## Crystals of space group I4mm that contain arsenic: lattice parameter a, net spin moment per atom and density

Values for lattice parameter a, net spin moment per atom and density of 13 crystals of space group I4mm that contain arsenic come from PBEsol calculations run in VASP.

```
crystal       a (Å)  net moment per atom (μB)  density (g/cm³)
Li4Fe4SbAsP2  5.304                      0.07              5.0
KFe2BiAs      3.567                      0.71              6.8
CaCr2AsP      3.871                      0.50              5.2
BaCo2AsP      3.788                      0.11              6.6
SmMn2AlAs     3.939                      1.92              7.1
ScMn2AlAs     3.762                      0.80              5.6
LuMn2AlAs     3.851                      0.76              8.1
CsFe2SiAs     3.668                      0.47              5.6
GdMn2AlAs     3.911                      2.17              7.5
CaMn2AsP      3.803                      0.61              5.4
ErMn2AlAs     3.898                      1.31              7.7
Fe8PbSbAs2    5.386                      1.42              9.0
CaCo2AsP      3.868                      0.22              6.0
```

At 2.17 μB, the net spin moment per atom of GdMn2AlAs is the largest here. The net spin moment per atom of Li4Fe4SbAsP2, 0.07 μB, is the smallest. Crystals with a higher density mostly have a larger net spin moment per atom too. BaCo2AsP and CaMn2AsP go against this: BaCo2AsP has the higher density (6.6 g/cm³ vs 5.4 g/cm³), yet its net spin moment per atom is smaller (0.11 μB vs 0.61 μB). Not all of these crystals are known to be makeable, and some exist only as calculations. These results don't settle that.